**Cohesive energies across a set of crystals that contain boron**

None of the values in this table are measured. The cohesive energies of these 8 crystals that contain boron come from Hartree-Fock calculations carried out in VASP 6.6.1. Before these calculations, the structures had been relaxed with r2SCAN, which is not the method used for the values here. Unlike the other columns, the mean atomic mass needs no calculation, since the formula alone fixes it.

| crystal | structure | cohesive energy (eV/atom) | mean atomic mass (u) |
|---|---|---|---|
| B2AsP | Cm | 3.06 | 32 |
| AgSiBO4 | I-4 | 3.97 | 30 |
| BSb | wurtzite | 2.21 | 66 |
| BAs | wurtzite | 2.77 | 43 |
| BP | wurtzite | 3.39 | 21 |
| BAs | zinc blende | 2.78 | 43 |
| BP | zinc blende | 3.40 | 21 |
| AgGeBO4 | I-4 | 3.29 | 36 |

Here cohesive energy and mean atomic mass tend to go in opposite directions: where the cohesive energy is higher, the mean atomic mass is mostly lower. A counterexample is AgSiBO4, which has a higher cohesive energy than BP (wurtzite) (3.97 eV/atom against 3.39 eV/atom) and still a mean atomic mass that is higher (30 u against 21 u). Going down a group changes one element at a time in BP (wurtzite) 3.39 eV/atom, BAs (wurtzite) 2.77 eV/atom, BSb 2.21 eV/atom, and the cohesive energy decreases at every step.